The following table gives 6 crystals of two elements together with their density, formation energy and elastic constant C33, as obtained from PBEsol calculations run in VASP.

```
crystal  structure  density (g/cm³)  formation energy (eV/atom)  C33 (GPa)
CoPt        P4/mmm             16.3                       -0.08        349
Nb2W3         R-3m             15.0                       -0.07        370
CoAs     NiAs type              8.4                       -0.34        329
In2Te5        I4/m              6.2                       -0.20         54
WSe3        P6/mmm              5.5                        0.20        163
Al3Cu        P-3m1              4.1                       -0.03        152
```

Of all the crystals in the table, Nb2W3 has the highest elastic constant C33, at 370 GPa, and In2Te5 the lowest elastic constant C33, at 54 GPa. As a rule, though not without exceptions, the crystals whose elastic constant C33 is higher also have a higher density. Nb2W3 and CoPt are an example that does not fit. Although the elastic constant C33 of Nb2W3 is higher (370 GPa, versus 349 GPa for CoPt), its density is lower (15.0 g/cm³, versus 16.3 g/cm³).